Using the unnamed code at the r2SCAN level, the bulk modulus, density of states near the Fermi level and formation energy were obtained for 19 crystals of space group P4/mmm. They are listed below.

```
crystal    bulk modulus (GPa)  DOS within 0.2 eV of the Fermi level (states/eV per atom)  formation energy (eV/atom)
CuIr2W                 282.49                                                      0.744                     -0.1146
VCu3                   173.11                                                      0.718                      0.0619
Al5RhWMo               171.29                                                      0.678                     -0.1984
Mn4Co3Pd               178.48                                                      0.664                     -0.2250
Mn4Co3Pt               194.84                                                      0.661                     -0.2865
Nb5WSi4                188.43                                                      0.643                     -0.2296
TiTa3Ru2               224.85                                                      0.608                     -0.3187
NbAl2Ir                192.37                                                      0.523                     -0.5784
Ti2TaAl5               126.56                                                      0.469                     -0.4021
Al2CoRu                205.27                                                      0.460                     -0.6225
CrMoC2                 297.92                                                      0.334                      0.0386
GaAu5P                 119.71                                                      0.324                      0.1022
TiTaNb2C4              309.42                                                      0.308                     -0.8262
ZrHfAsC                166.53                                                      0.304                     -0.7158
Ca2Ti2O5               155.56                                                      0.295                     -3.1469
BaCaNb2O6              188.67                                                      0.242                     -3.0509
TaWSi2Ge2              193.15                                                      0.222                     -0.1709
ZrHfC2                 238.05                                                      0.120                     -1.0997
WMoSi2Ge2              203.39                                                      0.099                     -0.1711
```

TiTaNb2C4 has the highest bulk modulus in the table (309.42 GPa) and GaAu5P the lowest (119.71 GPa). No clear link between the bulk modulus and the density of states near the Fermi level can be seen here. Splitting the table, the 4 crystals that contain carbon average 252.98 GPa in bulk modulus, while the others average 186.54 GPa.